## A table of mean nearest-neighbour distance and formation energy for crystals that contain cadmium

This table brings together 16 crystals that contain cadmium and their mean nearest-neighbour distance and formation energy. The numbers come from r2SCAN calculations run in VASP 6.6.1. We did not calculate the mean atomic mass. It is simply worked out from the chemical formula.

| crystal | structure | mean atomic mass (u) | mean nearest-neighbour distance (Å) | formation energy (eV/atom) |
|---|---|---|---|---|
| Cd3BiSbAs2 | P-6m2 | 117 | 2.7106 | 0.138 |
| ZnCdHg3Te4Se | Cm | 137 | 2.7031 | −0.356 |
| Cd3Hg3Te5Se | P3m1 | 138 | 2.7997 | −0.386 |
| Cd4Hg4Te6SeS | Pmm2 | 133 | 2.7250 | −0.390 |
| CdHg2Se3 | Cmc2_1 | 125 | 2.6660 | −0.404 |
| Cd3Te2Se | I4/mmm | 112 | 2.8916 | −0.458 |
| ZnCd3PbTe4Se | C222 | 120 | 2.7428 | −0.495 |
| Cd4Hg2Se3S3 | P3m1 | 99 | 2.5860 | −0.578 |
| Cd5TeSeS3 | Imm2 | 86 | 2.6069 | −0.721 |
| Cd12TeSeS10 | P1 | 78 | 2.5621 | −0.761 |
| MgCdHgSe3 | P3m1 | 96 | 2.6201 | −0.812 |
| Mg3ZnCd4Te5Se3 | Pm | 91 | 2.6588 | −0.828 |
| Zn2CdSe2S | Imm2 | 72 | 2.4101 | −0.841 |
| CdPt3O6 | Cmmm | 79 | 2.0357 | −0.854 |
| ZnCdO2 | P-6m2 | 52 | 2.1373 | −1.275 |
| Sc2CdS4 | I-4 | 47 | 2.4638 | −1.561 |

On the whole, crystals with a higher mean atomic mass also have a larger mean nearest-neighbour distance, though not every pair follows this. Not every crystal fits, though. ZnCdHg3Te4Se has a higher mean atomic mass than Cd3Te2Se (137 u against 112 u), yet a smaller mean nearest-neighbour distance (2.7031 Å against 2.8916 Å). Of all the crystals in the table, Cd3Te2Se has the largest mean nearest-neighbour distance at 2.8916 Å, while CdPt3O6 has the smallest mean nearest-neighbour distance at 2.0357 Å.